Calculated values of Poisson's ratio and Drude plasma energy for 11 crystals of the CsCl type are given below. All runs used LDA in VASP.

| crystal | Poisson's ratio | Drude plasma energy (eV) |
|---|---|---|
| TaNb | 0.3874 | 9.467 |
| ZnCu | 0.3824 | 9.941 |
| CuPd | 0.3739 | 6.123 |
| LiAg | 0.3711 | 7.927 |
| AlPd | 0.3569 | 8.200 |
| NbMo | 0.3312 | 8.755 |
| AlIr | 0.3265 | 4.422 |
| TiRu | 0.2945 | 5.202 |
| AlRu | 0.2813 | 7.994 |
| MgSc | 0.2725 | 4.238 |
| AlCo | 0.2517 | 4.201 |

A higher Drude plasma energy tended to go with a higher Poisson's ratio in this table. Against this tendency, the Poisson's ratio of NbMo (0.3312) was lower than that of CuPd (0.3739), even though NbMo had the higher Drude plasma energy (8.755 eV against 6.123 eV). The comparison of AlRu with AlIr likewise gave an exception. With 7.994 eV, AlRu had the higher Drude plasma energy (4.422 eV for AlIr), but its Poisson's ratio (0.2813) was lower than that of AlIr (0.3265). TaNb came out with the highest Poisson's ratio (0.3874), while AlCo had the lowest Poisson's ratio (0.2517). The Poisson's ratio of LiAg (0.3711) differed clearly from that of AlRu (0.2813), even though their Drude plasma energy was nearly equal (7.927 eV and 7.994 eV).